Band gaps across crystals of space group Pmn2_1

Calculations with HSE06@PBE in GPAW gave the band gaps listed here. The table holds 8 crystals of space group Pmn2_1. The structures used here come from an earlier relaxation with PBE. The mean atomic mass is not a calculated result. It follows from the formula.

| crystal | mean atomic mass (u) | band gap (eV) |
|---|---|---|
| Al2SbAs | 62.66 | 1.5 |
| TaNbS5 | 62.02 | 2.0 |
| Cs2InAuCl6 | 79.03 | 2.0 |
| Zn2SeS | 60.45 | 2.4 |
| LiAgH2 | 29.21 | 2.6 |
| LiAgF2 | 38.20 | 2.9 |
| MgPbF4 | 51.25 | 5.8 |
| SrMgF4 | 31.32 | 8.2 |

Band gap and mean atomic mass tend to move in opposite directions. Where the band gap is larger, the mean atomic mass is usually lower. MgPbF4 and LiAgH2 are one exception. The band gap of MgPbF4 is larger (5.8 eV against 2.6 eV). But its mean atomic mass is higher (51.25 u against 29.21 u).